Here are 6 sheets that contain iodine. For each I give the electron affinity and minimum direct gap as I calculated them at the PBE+D3 level with Quantum ESPRESSO 7.5. The structures themselves come from an earlier relaxation with PBE+D3(BJ).

| crystal | form | electron affinity (eV) | minimum direct gap (eV) |
|---|---|---|---|
| CdI2 | 3 layers | 3.95 | 2.454 |
| CdGeI4 | 3 layers | 3.97 | 2.330 |
| BiSbI6 | 2 layers | 3.92 | 2.248 |
| LaIO | single layer | 3.07 | 3.464 |
| MgPb3I8 | 2 layers | 3.57 | 2.583 |
| BiI3 | 2 layers | 3.93 | 2.470 |

Where the electron affinity is larger, the minimum direct gap is mostly smaller. CdI2 and BiSbI6 don't fit the trend. Although CdI2 has the larger electron affinity (3.95 eV versus 3.92 eV), its minimum direct gap is larger: 2.454 eV against 2.248 eV. LaIO comes out on top in minimum direct gap at 3.464 eV, while BiSbI6 sits at the bottom with 2.248 eV.